# Crystals that contain potassium: computed maximum zone-centre phonon frequency without LO shift, minimum optical phonon frequency, density and volume per atom

For 15 crystals that contain potassium, the maximum zone-centre phonon frequency without LO shift, minimum optical phonon frequency, density and volume per atom given here come from MACE-MPA-0 calculations run in MACE 0.3.16.

| crystal | structure | max. phonon at Γ, no LO shift (cm⁻¹) | min. optical phonon at Γ (cm⁻¹) | density (g/cm³) | volume per atom (Å³) |
|---|---|---|---|---|---|
| K2HgSnCl6 | P4/mmm | 208 | −48.96 | 3.1 | 32.24 |
| K2TaNbS6 | Pmm2 | 444 | 21.86 | 3.6 | 25.28 |
| K3Ta2NbS9 | P4/mmm | 337 | −125.37 | 4.1 | 23.22 |
| K2PbO3 | Cmcm | 572 | −97.80 | 4.7 | 19.71 |
| KNaO | half-Heusler | 229 | 160.41 | 2.3 | 19.13 |
| KLaNbBiO6 | F-43m | 798 | −264.56 | 6.1 | 15.73 |
| KLa2TaO6 | P4mm | 732 | −111.77 | 6.3 | 15.66 |
| KLaZrBiO6 | F-43m | 751 | −258.86 | 6.2 | 15.47 |
| KHf2TiO6 | C2/m | 620 | −57.27 | 5.9 | 15.31 |
| CsKNb2O6 | R3m | 823 | 129.69 | 5.1 | 14.78 |
| KSn2BiO6 | Pmm2 | 701 | −65.68 | 6.8 | 14.17 |
| KYMo2O6 | P-6m2 | 694 | −265.25 | 5.1 | 13.64 |
| KLaRu2O6 | Imm2 | 579 | −58.07 | 6.3 | 12.50 |
| KLaTi2O6 | P4/mmm | 735 | −73.35 | 5.0 | 12.21 |
| KYCr2O6 | P-6m2 | 699 | −246.03 | 4.5 | 12.10 |

The density of KSn2BiO6, 6.8 g/cm³, is the highest density listed, while that of KNaO, 2.3 g/cm³, is the lowest density. In general, the density is higher where the maximum zone-centre phonon frequency without LO shift is higher. Compare KLaTi2O6 with KLaRu2O6: the maximum zone-centre phonon frequency without LO shift is 735 cm⁻¹ against 579 cm⁻¹, while the density is 5.0 g/cm³ against 6.3 g/cm³, so the density of KLaTi2O6 is lower despite its higher maximum zone-centre phonon frequency without LO shift. Another counterexample comes from CsKNb2O6, whose maximum zone-centre phonon frequency without LO shift (823 cm⁻¹) is higher than that of KSn2BiO6 (701 cm⁻¹). Its density, however, is lower, at 5.1 g/cm³ versus 6.8 g/cm³ for KSn2BiO6. Similar maximum zone-centre phonon frequencies without LO shift (701 cm⁻¹ for KSn2BiO6, 699 cm⁻¹ for KYCr2O6) come here with clearly different densities, 6.8 g/cm³ and 4.5 g/cm³. Averaged over the 12 crystals that contain oxygen, the density is 5.4 g/cm³, compared with 3.6 g/cm³ for the rest.

The table reports imaginary phonon frequencies as negative numbers. Any negative entry marks the structure as unstable in its current form.